# Table of elastic constant C44, bulk modulus, density and elastic constant C13 for crystals of space group P4/mmm that contain platinum

This table contains calculated values of elastic constant C44, bulk modulus, density and elastic constant C13 for 8 crystals of space group P4/mmm that contain platinum. The calculations used r2SCAN and were carried out in VASP.

```
crystal  C44 (GPa)  bulk modulus (GPa)  density (g/cm³)  C13 (GPa)
K2PtCl4          8                15.6            3.394          9
LaPt2Sn         14               112.6           12.534         90
HgPt            37               161.9           18.506        143
MnPt           109               184.1           13.825        156
NiPt2Sn         79               210.9           15.499        167
TaPt           160               267.6           19.309        184
NiPt           136               234.1           16.235        187
PdPt            71               232.1           16.568        203
```

Elastic constant C13 ranges from 9 GPa for K2PtCl4 to 203 GPa for PdPt. In general, where the elastic constant C13 is higher, the bulk modulus is higher too. The tendency does not hold for PdPt compared with TaPt. Although the elastic constant C13 of PdPt is higher (203 GPa against 184 GPa), its bulk modulus, 232.1 GPa, is lower than the 267.6 GPa of TaPt.